Calculated defect formation energy and maximum shift of a host atom for oxygen vacancies in crystals that contain oxygen

The table lists the defect formation energy and maximum shift of a host atom of 16 oxygen vacancies in crystals that contain oxygen, calculated with MACE-MPA-0 in MACE.

```
crystal,crystal structure,defect,defect formation energy (eV),max. shift of a host atom (Å)
ScInSi2O7,C2,"O vacancy (site 2 of 4), cell of 32 atoms",5.23,0.89
LaScTa2O8,Cm,"O vacancy (site 1 of 8), cell of 23 atoms",6.02,0.73
AlGa2InO6,Cm,"O vacancy (next to 2 Al), cell of 29 atoms",5.90,0.68
AlIn2Cu3O6,C2/m,"O vacancy (next to 2 Al, 1 Cu and 1 In), cell of 35 atoms",4.29,0.57
ScAl3O6,Cm,"O vacancy (next to 3 Al and 1 Sc), cell of 29 atoms",7.70,0.47
Ba2ZnHgO4,P4/mmm,"O vacancy (5-fold site), +2% biaxial strain in the (001) plane, cell of 31 atoms",2.13,0.40
ZrTiPb2O6,Amm2,"O vacancy (next to 2 Ti), cell of 29 atoms",4.57,0.35
BaSrTi2O6,Pmm2,"O vacancy (site 3 of 4), cell of 29 atoms",4.99,0.32
MgZn4CdO6,Pmm2,"O vacancy (next to 1 Mg and 3 Zn), cell of 23 atoms",4.76,0.32
Na2SO4,Cmcm,"O vacancy (3-fold site), cell of 27 atoms",3.04,0.27
La2SO2,C2/m,"O vacancy, +1.2% biaxial strain in the (10-10) plane, cell of 29 atoms",6.28,0.21
LuTaO4,C2/c,"O vacancy (4-fold site), cell of 23 atoms",6.11,0.21
MgSiO3,C2/m,"O vacancy (next to 1 Si), cell of 29 atoms",6.35,0.20
LaYAl2O6,Imm2,"O vacancy (site 2 of 3), cell of 59 atoms",5.70,0.18
HfSO,P2_13,"O vacancy, cell of 23 atoms",5.88,0.14
Zr3HfO8,Pmm2,"O vacancy (site 3 of 6), cell of 23 atoms",5.72,0.10
```

In this table, the defect formation energy and the maximum shift of a host atom show no clear relation. At 0.89 Å, the maximum shift of a host atom of the O vacancy in ScInSi2O7 is the largest in the set, and at 0.10 Å, that of the O vacancy in Zr3HfO8 is the smallest. The defect formation energy barely differs between the O vacancy in LaScTa2O8 (6.02 eV) and the O vacancy in LuTaO4 (6.11 eV), while the maximum shift of a host atom does: 0.73 Å against 0.21 Å. For the rest of the table the mean maximum shift of a host atom is 0.30 Å, compared with 0.71 Å for the 3 crystals that contain indium. The defects are neutral. Their energies refer to atoms exchanged with the pure elements.